## Films that contain cobalt and their calculated density of states near the Fermi level and net spin moment per atom

Let's start with the table. It holds the density of states near the Fermi level and net spin moment per atom of 9 films that contain cobalt, all computed with LDA in GPAW 26.7.0. One thing to keep in mind is that the structures were relaxed with PBE before these calculations were done.

```
crystal       crystal structure                     film  DOS within 0.2 eV of the Fermi level (states/eV per atom)  net moment per atom (μB)
Co2Ru3(001)                   –  10 Å, Co at the surface                                                        1.8                       0.5
CoNi(111)                     –   8 Å, Ni at the surface                                                        1.4                       1.2
FeCoN(100)               Pmn2_1                    4.2 Å                                                        1.3                       0.8
CoAg(11-20)             WC type                    6.8 Å                                                        1.2                       0.9
ZrCoH3(100)                Cmcm                    5.3 Å                                                        0.5                       0.1
CoGe(110)             CsCl type                   10.4 Å                                                        0.8                       0.2
FeCo(110)                     –   8 Å, Fe at the surface                                                        0.8                       2.2
AlFeCo2(110)                  –   8 Å, Al at the surface                                                        0.7                       1.2
AlCo(11-20)                R-3m                    4.1 Å                                                        1.4                       0.4
```

In this table there is no clear connection between the density of states near the Fermi level and the net spin moment per atom.